Effective electron mass and volume per atom of crystals of two elements

This screening covered 14 crystals of two elements. Their effective electron mass and volume per atom were computed with optB88-vdW in CP2K 2026.2 and are collected in the table. Unlike the other columns, the mean atomic mass comes from the formula alone, not from the calculations.

| crystal | mean atomic mass (u) | electron mass (mₑ) | volume per atom (Å³) |
|---|---|---|---|
| CO2 (C2/c) | 15 | 2.33 | 7.8 |
| Al2O3 (R-3c) | 20 | 0.38 | 8.7 |
| ZrO2 (P4_2/nmc) | 41 | 0.82 | 11.4 |
| CdF2 (fluorite) | 50 | 0.38 | 13.6 |
| SrH2 (Pnma) | 30 | 0.62 | 14.7 |
| SnO2 (C2/c) | 50 | 0.28 | 16.7 |
| AlCl3 (C2/m) | 33 | 1.16 | 22.1 |
| WTe2 (P6_3/mmc) | 146 | 0.47 | 27.2 |
| Ag3P (ReO3 type) | 89 | 0.31 | 28.6 |
| WSe3 (P4/ncc) | 105 | 0.41 | 29.7 |
| CdSe (wurtzite) | 96 | 0.05 | 30.0 |
| AlSb (wurtzite) | 74 | 0.15 | 30.2 |
| Rb2Se (antifluorite) | 83 | 0.30 | 43.4 |
| CsI (CsCl type) | 130 | 0.28 | 48.2 |

In this set, a larger effective electron mass generally comes with a smaller volume per atom, although the relation is not strict. The trend has exceptions. AlCl3 has a larger effective electron mass than Al2O3 (1.16 mₑ against 0.38 mₑ), yet its volume per atom, 22.1 Å³, is larger than that of Al2O3, 8.7 Å³. The largest effective electron mass in the table, 2.33 mₑ, is found for CO2. At the other end, CdSe has the smallest effective electron mass, 0.05 mₑ. Among the crystals that contain oxygen, 4 in number, the mean effective electron mass is 0.95 mₑ, against 0.41 mₑ among the others.